For 9 films that contain arsenic, the electron affinity and minimum direct gap given here come from PBEsol calculations run in PySCF 2.15.1. Before these calculations, all structures had been relaxed with PBE.

| crystal | crystal structure | film | electron affinity (eV) | minimum direct gap (eV) |
|---|---|---|---|---|
| AlBSbAs(11-20) | R3m | 3.9 Å | 4.092 | 1.3 |
| Al5SbAs3P(010) | Imm2 | 8.2 Å | 4.208 | 1.1 |
| Al5Sb2As3(110) | – | 10 Å, Sb at the surface | 4.469 | 1.0 |
| AlIn4Sb3As2(11-20) | R3m | 4.5 Å | 3.803 | 1.5 |
| In2AsP(100) | Pmn2_1 | 4.3 Å | 3.567 | 1.7 |
| Al2SbAs(11-20) | R3m | 12.7 Å | 4.202 | 1.2 |
| Al3SbAs2(100) | I-4m2 | 4.2 Å | 3.673 | 1.5 |
| AlAs(110) | – | 12 Å, As at the surface | 4.233 | 1.6 |
| AlInSbAs(11-20) | R3m | 6.6 Å | 4.612 | 0.5 |

Among these crystals, the largest electron affinity belongs to AlInSbAs(11-20) and the smallest electron affinity to In2AsP(100). Where the electron affinity is larger, the minimum direct gap is mostly smaller. The tendency does not hold for AlAs(110) and AlBSbAs(11-20). With a larger electron affinity (4.233 eV against 4.092 eV), AlAs(110) still has a larger minimum direct gap (1.6 eV against 1.3 eV). With electron affinities of 4.208 eV and 4.233 eV, Al5SbAs3P(010) and AlAs(110) are almost alike in electron affinity, yet their minimum direct gaps differ clearly: 1.1 eV against 1.6 eV.